Results for crystals of space group R-3m that contain fluorine: formation energy, band gap on the k-point mesh and lattice parameter a

Listed below are 9 crystals of space group R-3m that contain fluorine together with their formation energy, band gap on the k-point mesh and lattice parameter a, as calculated with PBE+U using VASP. Zero stands for any gap under 0.1 eV. The mean atomic mass requires no calculation, since it is determined by the formula alone.

```
crystal,mean atomic mass (u),formation energy (eV/atom),gap on the k-point mesh (eV),a (Å)
Cs4BaFe3F12,53,-3.00,3.22,6.58
Nb4Co3O12F2,37,-2.42,1.85,7.33
Cs2TiNi3F12,40,-2.93,2.39,7.37
Cs2Co3CuF12,41,-2.43,0.00,7.42
Cs4SrFe3F12,51,-3.01,3.36,6.53
Cs4CaFe3F12,48,-3.02,3.57,6.43
NiAg5F8,54,-1.48,0.00,6.80
Rb4CaFe3F12,39,-3.02,3.45,6.26
Cs4Fe3HgF12,56,-2.63,0.00,6.63
```

The lattice parameter a ranges from 6.26 Å for Rb4CaFe3F12 to 7.42 Å for Cs2Co3CuF12. The formation energy and the lattice parameter a tend to rise together: where the formation energy is higher, the lattice parameter a is mostly larger too. NiAg5F8 and Cs2TiNi3F12 run against this tendency. NiAg5F8 has the higher formation energy of the two (-1.48 eV/atom and -2.93 eV/atom), while its lattice parameter a is smaller (6.80 Å and 7.37 Å). The series Cs4CaFe3F12 6.43 Å, Cs4SrFe3F12 6.53 Å, Cs4BaFe3F12 6.58 Å differs in only one element, taken from successive rows of the same group. The lattice parameter a rises at each step.